# Effective electron mass and ionisation energy for a set of sheets that contain selenium

For 9 sheets that contain selenium, the table gives effective electron mass and ionisation energy. The values come from PBE+D3(BJ) calculations run in Quantum ESPRESSO.

```
crystal           form  electron mass (mₑ)  ionisation energy (eV)
SnSe2         2 layers               0.306                   5.939
In2SeS    single layer               0.215                   5.605
In8Se5S3  single layer               0.209                   6.103
In3Se2S   single layer               0.206                   6.088
InSe          3 layers               0.141                   5.517
Sb2TeSeS  single layer               0.137                   5.095
Bi2Se3        2 layers               0.103                   5.586
Bi2TeSe2      3 layers               0.090                   5.457
Bi2Te2Se      2 layers               0.081                   5.051
```

Ionisation energy ranges from 5.051 eV for Bi2Te2Se up to 6.103 eV for In8Se5S3. Crystals with a higher ionisation energy mostly have a larger effective electron mass as well. The trend does not hold for In8Se5S3 and SnSe2. Although the ionisation energy of In8Se5S3 is higher (6.103 eV versus 5.939 eV), its effective electron mass is smaller (0.209 mₑ versus 0.306 mₑ). The ionisation energy barely separates In2SeS (5.605 eV) from Bi2Se3 (5.586 eV), whereas the effective electron mass does: 0.215 mₑ against 0.103 mₑ.